This screening covered 8 crystals of space group Fd-3m that contain oxygen. Their band gap, lattice parameter a, effective hole mass and density were computed with r2SCAN in the unnamed code and are collected in the table.

```
crystal	band gap (eV)	a (Å)	hole mass (mₑ)	density (g/cm³)
In2Sn2O7	1.084	10.235	0.896	7.2
TaAgO3	1.393	10.418	1.132	7.9
In2Ge2O7	2.066	9.740	1.878	7.0
Sn2As2O7	2.676	10.245	2.977	6.2
In2Si2O7	2.679	9.431	1.631	6.3
La2Sn2O7	3.521	10.728	1.035	6.7
LiReO4	4.577	8.673	2.611	5.2
La2Hf2O7	4.757	10.774	0.750	7.9
```

The density climbs without a break along In2Si2O7 6.3 g/cm³, In2Ge2O7 7.0 g/cm³, In2Sn2O7 7.2 g/cm³, where one element is replaced by the one below it in the periodic table. On the whole, the higher the density, the smaller the effective hole mass. The rule does not hold for every pair. Although TaAgO3 has the higher density (7.9 g/cm³, compared with 7.2 g/cm³ for In2Sn2O7), its effective hole mass of 1.132 mₑ is larger than the 0.896 mₑ of In2Sn2O7. With almost equal density, 6.2 g/cm³ for Sn2As2O7 and 6.3 g/cm³ for In2Si2O7, the two crystals still differ clearly in effective hole mass: 2.977 mₑ and 1.631 mₑ.